Calculated outward shift of the neighbours, maximum shift of a host atom and defect formation energy of point defects in crystals that contain phosphorus

Using PBEsol calculations run in VASP, the outward shift of the neighbours, maximum shift of a host atom and defect formation energy were determined for 13 point defects in crystals that contain phosphorus. The results are shown below.

| crystal | crystal structure | defect | mean outward shift of neighbours (Å) | max. shift of a host atom (Å) | defect formation energy (eV) |
|---|---|---|---|---|---|
| Al4SbAs2P | Pmm2 | P-on-Al antisite (next to 2 As, 1 P and 1 Sb), cell of 32 atoms | 0.039 | 0.11 | 2.4 |
| AlGa2As2P | Imm2 | Ga-on-Al antisite, cell of 30 atoms | -0.004 | 0.01 | 0.3 |
| In3SbAsP | Pm | P-on-As antisite (site 2 of 2), cell of 24 atoms | -0.057 | 0.07 | 0.1 |
| In4AsPN2 | I-42m | P-on-As antisite, cell of 32 atoms | -0.058 | 0.06 | -0.2 |
| In4Sb2AsP | R3m | P-on-As antisite, cell of 32 atoms | -0.060 | 0.08 | 0.1 |
| BaZn2P2 | I4/mmm | P vacancy, cell of 24 atoms | -0.123 | 0.13 | 1.9 |
| Ga2SbP | P-4m2 | Ga-on-Sb antisite, +1% biaxial strain in the (001) plane, cell of 32 atoms | -0.141 | 0.18 | 1.1 |
| GaAlP2 | Pmn2_1 | P vacancy (next to 1 Al and 3 Ga), +1.5% biaxial strain in the (001) plane, cell of 31 atoms | -0.154 | 0.42 | 3.8 |
| AlGa3P4 | P-43m | P vacancy, cell of 31 atoms | -0.209 | 0.34 | 3.7 |
| In3AsP2 | I-4m2 | In vacancy (next to 4 P), cell of 29 atoms | -0.226 | 0.23 | 4.1 |
| Al2AsP | R3m | As vacancy, +1.2% biaxial strain in the (0001) plane, cell of 27 atoms | -0.257 | 0.33 | 4.1 |
| AlIn2P2N | P3m1 | N-on-P antisite (next to 1 Al and 3 In), cell of 24 atoms | -0.280 | 0.45 | -0.1 |
| In6SbAs2P3 | P-4m2 | In vacancy (site 3 of 3), cell of 23 atoms | -0.293 | 0.34 | 3.7 |

The maximum shift of a host atom ranges from 0.01 Å for the Ga-on-Al antisite in AlGa2As2P to 0.45 Å for the N-on-P antisite in AlIn2P2N. The outward shift of the neighbours and the maximum shift of a host atom broadly move in opposite directions. Where the outward shift of the neighbours is larger, the maximum shift of a host atom is usually smaller. A counterexample is provided by the P-on-Al antisite in Al4SbAs2P, whose outward shift of the neighbours of 0.039 Å is larger than the -0.058 Å of the P-on-As antisite in In4AsPN2, while its maximum shift of a host atom of 0.11 Å is larger than that of the P-on-As antisite in In4AsPN2, which is 0.06 Å. Separating the table into the 8 crystals that contain arsenic and the rest gives mean values of the maximum shift of a host atom of 0.15 Å and 0.30 Å respectively.